CP2K was used with PBE to calculate band gaps. The calculations cover 10 crystals that contain oxygen. The table below gives the results. Structure relaxation was done in a separate step with PBEsol. The chemical formula alone gives the mean atomic mass. It is listed for reference, not as a calculated result.

| crystal | structure | band gap (eV) | mean atomic mass (u) |
|---|---|---|---|
| BaHf2O5 | C2/m | 3.53 | 71.8 |
| Ba8ZrHfO12 | R-3 | 3.19 | 70.9 |
| HfTa3O8 | C2/m | 0.00 | 70.8 |
| Ba2ZnWO6 | Fm-3m | 3.10 | 62.0 |
| SrRu2PbO6 | Fm-3m | 0.00 | 59.3 |
| La2TaSbO8 | Cm | 3.02 | 59.0 |
| BaIn2SnO6 | P4/mmm | 0.00 | 58.2 |
| Ba3HfTi2O9 | Amm2 | 2.16 | 55.3 |
| SrNbO3 | cubic perovskite | 0.00 | 45.7 |
| ZrSiO4 | C2/m | 4.42 | 30.6 |

The mean atomic mass does not follow the band gap in any clear way here. Not all of these crystals are known to be makeable. Some exist only on paper, and calculations of this kind do not settle the question.